In this exercise we look at 8 films with (10-10) faces. For each one, the electron affinity, surface energy and band gap were calculated with PBEsol, using Quantum ESPRESSO.

| crystal | crystal structure | film | electron affinity (eV) | surface energy (J/m²) | band gap (eV) |
|---|---|---|---|---|---|
| ScAl2Ga3N6(10-10) | P31m | 4.8 Å | 4.034 | 2.14 | 1.743 |
| SiO2(10-10) | R32 | 4.6 Å | 3.491 | 1.10 | 3.668 |
| AlInO3(10-10) | P6_3/mmc | 5.6 Å | 4.488 | 0.94 | 1.588 |
| Ca2HN(10-10) | P-3m1 | 6.0 Å | 1.606 | 0.53 | 1.962 |
| InAs(10-10) | wurtzite | 14.9 Å | 4.458 | 0.47 | 0.394 |
| HgTe(10-10) | P3_121 | 6.5 Å | 4.442 | 0.26 | 0.397 |
| Li2HCl(10-10) | R-3m | 5.8 Å | 1.712 | 0.22 | 3.805 |
| CuI(10-10) | wurtzite | 3.6 Å | 2.822 | 0.15 | 1.799 |

Of all the crystals listed, Li2HCl(10-10) has the largest band gap, 3.805 eV, while InAs(10-10) has the smallest, 0.394 eV. Now compare band gap with electron affinity. On the whole, the crystals with a larger band gap are the ones whose electron affinity is smaller. A departure from this is found for SiO2(10-10) and Ca2HN(10-10). Although the band gap of SiO2(10-10) is larger (3.668 eV versus 1.962 eV), its electron affinity is larger (3.491 eV versus 1.606 eV).